**Calculated minimum direct gap and electron affinity for films that contain aluminium**

This log entry collects the minimum direct gap and electron affinity of 10 films that contain aluminium, calculated at the PBEsol level in Quantum ESPRESSO 7.5.

```
crystal            crystal structure                    film  minimum direct gap (eV)  electron affinity (eV)
Al5B2N7(110)                       –  11 Å, B at the surface                     1.42                   5.275
Al2In3P5(11-20)                  R3m                   6.1 Å                     0.65                   4.885
Al2PN(11-20)                     R3m                   8.6 Å                     0.91                   4.375
Al3Ga2AsP4(010)                   Cm                   7.8 Å                     1.45                   4.361
Al2InAsP2(100)                  Imm2                   8.0 Å                     1.51                   4.206
AlGa4As5(100)                    I-4                  13.5 Å                     0.89                   4.110
AlGa2InP4(010)                    Cm                   7.8 Å                     1.79                   3.885
AlGaIn3As5(11-20)                R3m                   4.2 Å                     1.74                   3.683
KTi2AlO6(110)                   Amm2                   6.4 Å                     0.60                   3.346
SrAlGeH(11-20)                  P3m1                   4.2 Å                     1.04                   3.278
```

For this set, minimum direct gap shows no obvious dependence on electron affinity. Among the 4 crystals that contain gallium, the mean minimum direct gap comes to 1.47 eV, while the others have a mean of 1.02 eV. Although Al2PN(11-20) and Al3Ga2AsP4(010) hardly differ in electron affinity (4.375 eV versus 4.361 eV), their minimum direct gap values, 0.91 eV and 1.45 eV, are clearly different. At the top of the range sits AlGa2InP4(010), with a minimum direct gap of 1.79 eV. KTi2AlO6(110) is at the bottom with 0.60 eV.